### Calculated volume per atom and density of states near the Fermi level of crystals that contain oxygen

The table below lists the volume per atom and density of states near the Fermi level of 9 crystals that contain oxygen. All values were calculated with LDA+U in VASP.

```
crystal  structure  volume per atom (Å³)  DOS within 0.2 eV of the Fermi level (states/eV per atom)
PbSO        P4/nmm                 16.62                                                      0.690
MoSO        P4/nmm                 13.59                                                      0.532
GeSO        P4/nmm                 13.09                                                      0.512
NbO2      P4_2/mnm                 11.74                                                      0.506
SnSO        P4/nmm                 15.13                                                      0.434
LiTiO2       P-3m1                  9.05                                                      0.335
WO2       P4_2/mnm                 10.81                                                      0.246
CdO      rock salt                 12.62                                                      0.215
MoO2      P4_2/mnm                 11.36                                                      0.053
```

- Of the crystals in the table, PbSO has the highest density of states near the Fermi level, 0.690 states/eV per atom, and MoO2 has the lowest, 0.053 states/eV per atom.
- In most cases, a crystal whose density of states near the Fermi level is higher also has a volume per atom that is larger.
- Not every crystal fits this picture. For GeSO the density of states near the Fermi level is 0.512 states/eV per atom, which is higher than the 0.434 states/eV per atom of SnSO, but for SnSO the volume per atom is 15.13 Å³, and that of GeSO, 13.09 Å³, is smaller.
- The series GeSO 0.512 states/eV per atom, SnSO 0.434 states/eV per atom, PbSO 0.690 states/eV per atom is instructive. Only one element changes, moving down a group of the periodic table, but the density of states near the Fermi level does not change in one direction throughout.
- It is useful to divide the table into two groups. For the 4 crystals that contain sulfur, the mean density of states near the Fermi level is 0.542 states/eV per atom. For the other crystals it is 0.271 states/eV per atom.